### Comparing sheets that contain tantalum by work function and mean nearest-neighbour distance

The table below lists the work function and mean nearest-neighbour distance of 10 sheets that contain tantalum, all calculated with LDA in Quantum ESPRESSO 7.5.

| crystal | form | work function (eV) | mean nearest-neighbour distance (Å) |
|---|---|---|---|
| TaNbBi2Se8 | single layer | 5.7 | 2.6032 |
| TaVSnS6 | single layer | 5.7 | 2.3952 |
| TaTe2 | single layer | 5.1 | 2.7689 |
| TaSe2 | single layer | 5.6 | 2.5678 |
| TaNbSe2S2 | single layer | 5.2 | 2.4818 |
| TaVPdS6 | single layer | 5.5 | 2.3628 |
| TaWMoS6 | single layer | 6.0 | 2.3872 |
| TaS2 | turned 180°, S over a hollow | 6.2 | 2.4434 |
| TaVPtS6 | single layer | 5.4 | 2.3737 |
| TaBiSe4 | single layer | 5.7 | 2.6018 |

Looking down the column, TaTe2 has the largest mean nearest-neighbour distance in the table (2.7689 Å), while TaVPdS6 has the smallest (2.3628 Å). In this set of crystals, the work function does not tell us much about the mean nearest-neighbour distance. The two show no clear connection.